### Densities across crystals that contain iodine

The rows hold 8 crystals that contain iodine. Their densities are calculated values, obtained with MACE-MPA-0 in MACE. The mean atomic masses need no calculation. The formulas fix them.

| crystal | density (g/cm³) | mean atomic mass (u) |
|---|---|---|
| TlPbI3 (Cmcm) | 6.01 | 158.5 |
| Pt2IN (P-4m2) | 11.43 | 132.8 |
| GaInBiI (P6_3mc) | 5.61 | 130.1 |
| SrHgPI (Pmm2) | 5.13 | 111.5 |
| CsNaI2 (P-3m1) | 3.68 | 102.4 |
| Li2ICl (R-3m) | 3.25 | 44.1 |
| AlI3O9 (P6_3) | 4.71 | 42.4 |
| CsKINO8 (I-4m2) | 2.94 | 36.7 |

Density and mean atomic mass go together, as a rule. A higher density mostly comes with a higher mean atomic mass. Pt2IN breaks the tendency. With 11.43 g/cm³, its density is higher than the 6.01 g/cm³ of TlPbI3. Its mean atomic mass of 132.8 u is lower than the 158.5 u of TlPbI3. The density of TlPbI3 is below that of Pt2IN, though TlPbI3 has the heavier atoms. Each atom of TlPbI3 takes 43.79 Å³, against 19.29 Å³. Since density is mean atomic mass divided by volume per atom, that is the whole reason. The highest density belongs to Pt2IN (11.43 g/cm³), and the lowest density to CsKINO8 (2.94 g/cm³).